### Worked example: lattice parameter a, elastic constant C12, minimum optical phonon frequency and elastic constant C11 for crystals of space group R3 that contain sulfur

Below are 10 crystals of space group R3 that contain sulfur. Their lattice parameter a, elastic constant C12, minimum optical phonon frequency and elastic constant C11 were computed at the PET-MAD-S 1.6 level with UPET.

| crystal | a (Å) | C12 (GPa) | min. optical phonon at Γ (cm⁻¹) | C11 (GPa) |
|---|---|---|---|---|
| ScAl2GaS6 | 6.191 | 73 | 100 | 155.6 |
| LuAl2GaS6 | 6.257 | 76 | 91 | 147.3 |
| ScAlGa2S6 | 6.207 | 74 | 89 | 149.4 |
| LuAlGa2S6 | 6.269 | 74 | 71 | 139.7 |
| Li2HfWS6 | 6.278 | 28 | 71 | 72.5 |
| Li3SI | 6.675 | 14 | 58 | 43.7 |
| K3SI | 8.266 | 9 | 42 | 20.1 |
| Ag3SCl | 6.646 | 38 | 38 | 53.9 |
| Ag3SBr | 6.809 | 35 | 33 | 52.5 |
| Ag3SI | 6.974 | 34 | 30 | 55.8 |

The lattice parameter a and the minimum optical phonon frequency are roughly opposed here. A larger lattice parameter a generally comes with a lower minimum optical phonon frequency. K3SI and Ag3SBr run against this tendency. Although K3SI has the larger lattice parameter a (8.266 Å, compared with 6.809 Å for Ag3SBr), its minimum optical phonon frequency of 42 cm⁻¹ is higher than the 33 cm⁻¹ of Ag3SBr. Take ScAl2GaS6 (lattice parameter a 6.191 Å) and LuAlGa2S6 (lattice parameter a 6.269 Å). These values are close. The minimum optical phonon frequencies, 100 cm⁻¹ and 71 cm⁻¹, are not. Look at Ag3SCl 38 cm⁻¹, Ag3SBr 33 cm⁻¹, Ag3SI 30 cm⁻¹. The crystals differ only in one element, which descends its group. The minimum optical phonon frequency decreases throughout. Of all the crystals, ScAl2GaS6 has the highest minimum optical phonon frequency, with 100 cm⁻¹. At the other end stands Ag3SI, with 30 cm⁻¹.